Results for crystals that contain lithium: mean nearest-neighbour distance, effective hole mass, band gap and Young's modulus

In this table you will find 15 crystals that contain lithium. I computed their mean nearest-neighbour distance, effective hole mass, band gap and Young's modulus with PBEsol, running the unnamed code.

```
crystal               mean nearest-neighbour distance (Å)  hole mass (mₑ)  band gap (eV)  Young's modulus (GPa)
Li4TaNbVBiO12 (R3)                                  1.908            2.04           1.63                  160.1
Sr3LiAsO6 (R-3c)                                    2.066            1.99           3.05                  151.1
Li7TaO6 (R3)                                        1.917            1.12           4.47                  150.4
LiMg4B3N6 (Im-3m)                                   1.666            1.16           1.27                  138.0
NaLi2F3 (Immm)                                      2.020            2.15           7.47                   90.3
SrLiP (P-62m)                                       2.864            0.29           1.21                   77.5
Na2LiCuS2 (P-6m2)                                   2.508            0.27           0.59                   65.0
Li2BeSnS4 (I-4)                                     2.221            0.64           2.49                   56.5
Li2HCl (R-3m)                                       2.292            0.74           3.89                   52.7
LiMg2GaS4 (I-42m)                                   2.343            0.70           3.14                   51.2
Li2Al2TeSe3 (C2)                                    2.459            0.53           2.54                   41.4
LiInSeS (I2_12_12_1)                                2.462            0.60           1.87                   39.4
LiIn2CuTe4 (I-4)                                    2.638            0.20           0.64                   39.3
LiGaSnS4 (I-4)                                      2.322            0.81           2.23                   39.0
Li2ZnGeTe2Se2 (P1)                                  2.478            0.34           1.29                   35.3
```

If I compare two crystals from the table, the one with the larger mean nearest-neighbour distance more often than not has the lower Young's modulus. Not every pair fits. For SrLiP and LiGaSnS4 the mean nearest-neighbour distance is 2.864 Å and 2.322 Å, the Young's modulus 77.5 GPa and 39.0 GPa, so SrLiP has the higher Young's modulus in spite of its larger mean nearest-neighbour distance. At one end of the range in Young's modulus stands Li4TaNbVBiO12 with 160.1 GPa, at the other Li2ZnGeTe2Se2 with 35.3 GPa. Splitting the table into the 3 crystals that contain oxygen and the rest, I find mean values of Young's modulus of 153.9 GPa and 60.5 GPa.